Listed are 15 films with (100) faces. For each, maximum atomic spin moment and density of states near the Fermi level were calculated with PBE, using VASP. All structures had been relaxed beforehand using PBEsol.

| crystal | crystal structure | film | max. spin moment of an atom (μB) | DOS within 0.2 eV of the Fermi level (states/eV per atom) |
|---|---|---|---|---|
| Co3Pd(100) | Imm2 | 7.7 Å | 2.0 | 1.06 |
| MnGa2Ni4Re(100) | – | 8 Å, Re at the surface | 3.2 | 1.00 |
| FeNi(100) | C2/m | 16.2 Å | 2.8 | 0.95 |
| CoCu2(100) | C2/m | 18.4 Å | 1.5 | 0.94 |
| Fe2Co5(100) | C2/m | 8.1 Å | 2.8 | 0.89 |
| LuTi2Ge2Sb(100) | – | 7 Å, Lu at the surface | 0.4 | 0.81 |
| CoCu4(100) | C2/m | 14.6 Å | 1.6 | 0.74 |
| InFe2Sb(100) | P2_1 | 10.0 Å | 2.4 | 0.74 |
| LiMnAs(100) | P4/nmm | 3.8 Å | 3.0 | 0.72 |
| Mn3P2Te(100) | – | 8 Å, Te at the surface | 2.8 | 0.71 |
| MnAlGe(100) | P4/nmm | 9.6 Å | 2.6 | 0.55 |
| MnAs(100) | Pnma | 10.8 Å | 3.2 | 0.53 |
| V5Se2O8(100) | – | 11 Å, Se at the surface | 1.3 | 0.46 |
| V5S2O8(100) | – | 11 Å, S at the surface | 1.3 | 0.45 |
| CrO2(100) | – | 9 Å, O at the surface | 2.2 | 0.37 |

The 5 crystals that contain manganese have a mean maximum atomic spin moment of 3.0 μB. For the others, the mean is 1.8 μB. No clear dependence of density of states near the Fermi level on maximum atomic spin moment is apparent in these data.